The table below lists the shear modulus, elastic constant C11 and mean nearest-neighbour distance of 15 crystals of two elements. All values were calculated with PET-MAD-S 1.6 in UPET.

| crystal | structure | shear modulus (GPa) | C11 (GPa) | mean nearest-neighbour distance (Å) |
|---|---|---|---|---|
| Al3S4 | Fd-3m | 35.3 | 114.72 | 2.342 |
| Li3Mg | Fm-3m | 6.3 | 19.39 | 3.007 |
| LaPt2 | cubic Laves | 39.3 | 162.24 | 2.929 |
| RuSi | P2_13 | 69.9 | 219.58 | 2.377 |
| In2Pt | antifluorite | 22.0 | 119.11 | 2.775 |
| LiMg7 | Im-3m | 17.9 | 40.66 | 3.057 |
| Si7C | I-42m | 72.2 | 178.30 | 2.093 |
| Al3In | I4/mmm | 13.4 | 84.59 | 2.951 |
| Li3Ge | Fm-3m | 23.4 | 44.69 | 2.681 |
| NaH | rock salt | 21.1 | 44.80 | 2.392 |
| ZnCu | CsCl type | 35.1 | 123.50 | 2.527 |
| LuPd3 | Cu3Au type | 53.4 | 185.23 | 2.865 |
| TaC | rock salt | 140.9 | 619.80 | 2.231 |
| AlAs | zinc blende | 40.0 | 104.00 | 2.460 |
| MoO3 | ReO3 type | 109.2 | 532.90 | 1.896 |

At 140.9 GPa, the shear modulus of TaC is the highest in this set, while Li3Mg has the lowest shear modulus, 6.3 GPa. The shear modulus mostly follows the elastic constant C11, so that a higher elastic constant C11 tends to come with a higher shear modulus. One exception is ZnCu compared with AlAs: its elastic constant C11 is higher, 123.50 GPa against 104.00 GPa, but its shear modulus of 35.1 GPa is lower than the 40.0 GPa of AlAs.